# Films with (110) faces: band gap and ionisation energy

The table lists the band gap and ionisation energy of 8 films with (110) faces, calculated with PBE+D3(BJ) in GPAW. Crystal structures were relaxed beforehand with LDA.

\begin{tabular}{lrrrr}
\hline
crystal & crystal structure & film & band gap (eV) & ionisation energy (eV) \\
\hline
GaSb(110) & zinc blende & 10.7 Å & 0.5 & 4.47 \\
ZnSnP2(110) & I-42d & 7.9 Å & 0.7 & 5.12 \\
Mg3Cd2O5(110) & – & 8 Å, Cd at the surface & 0.9 & 5.26 \\
MgO(110) & – & 8 Å, Mg at the surface & 2.8 & 5.44 \\
BeSe(110) & zinc blende & 7.2 Å & 4.4 & 5.93 \\
Si2N2O(110) & Cmc2\_1 & 4.7 Å & 3.5 & 6.55 \\
SiS2(110) & I-42d & 17.1 Å & 2.4 & 6.67 \\
SiO2(110) & C222\_1 & 4.3 Å & 5.6 & 8.33 \\
\hline
\end{tabular}

Crystals with a larger band gap tend to have a higher ionisation energy. BeSe(110) deviates from this trend: its band gap (4.4 eV) exceeds that of SiS2(110) (2.4 eV), yet its ionisation energy (5.93 eV) is lower than that of SiS2(110) (6.67 eV). For the subset of 3 crystals that contain silicon, the mean ionisation energy is 7.18 eV. For the remaining crystals it is 5.24 eV.